### Results for crystals that contain titanium: degree of spin polarisation near the Fermi level, net spin moment per atom and Fermi velocity

The table lists the degree of spin polarisation near the Fermi level, net spin moment per atom and Fermi velocity of 9 crystals that contain titanium, calculated with PBE in VASP 6.6.1. All structures had first been relaxed with PBEsol.

\begin{tabular}{lrrrr}
\hline
crystal & structure & degree of spin polarisation (\%) & net moment per atom (μB) & mean Fermi velocity (×10⁵ m/s) \\
\hline
TiRuCN & P4/mmm & 10 & 0.1 & 3.35 \\
NaTiIN & R3m & 29 & 0.2 & 1.87 \\
KTiSe2 & R3m & 50 & 0.2 & 2.02 \\
TiAg2Au & P4/mmm & 24 & 0.3 & 3.16 \\
TiAu & Pmma & 9 & 0.3 & 3.20 \\
TiCu2Pd & P4/mmm & 33 & 0.3 & 1.95 \\
Li2TiAu & P4/mmm & 4 & 0.4 & 3.00 \\
CaTiAsBr & Pmm2 & 73 & 0.5 & 2.65 \\
CaTiAsI & Pmm2 & 94 & 0.5 & 1.62 \\
\hline
\end{tabular}

The Fermi velocity ranged from 1.62 ×10⁵ m/s for CaTiAsI to 3.35 ×10⁵ m/s for TiRuCN. A higher degree of spin polarisation near the Fermi level tended to go with a lower Fermi velocity. One exception was CaTiAsBr: its degree of spin polarisation near the Fermi level was higher than that of NaTiIN (73 % against 29 %), yet its Fermi velocity was higher (2.65 ×10⁵ m/s against 1.87 ×10⁵ m/s). A further exception appeared when TiRuCN was compared with Li2TiAu. Despite the higher degree of spin polarisation near the Fermi level of TiRuCN (10 %, against 4 % for Li2TiAu), the Fermi velocity of TiRuCN came out higher: 3.35 ×10⁵ m/s for TiRuCN and 3.00 ×10⁵ m/s for Li2TiAu. Averaged over the 3 crystals that contain gold, the Fermi velocity was 3.12 ×10⁵ m/s, compared with 2.24 ×10⁵ m/s for the others.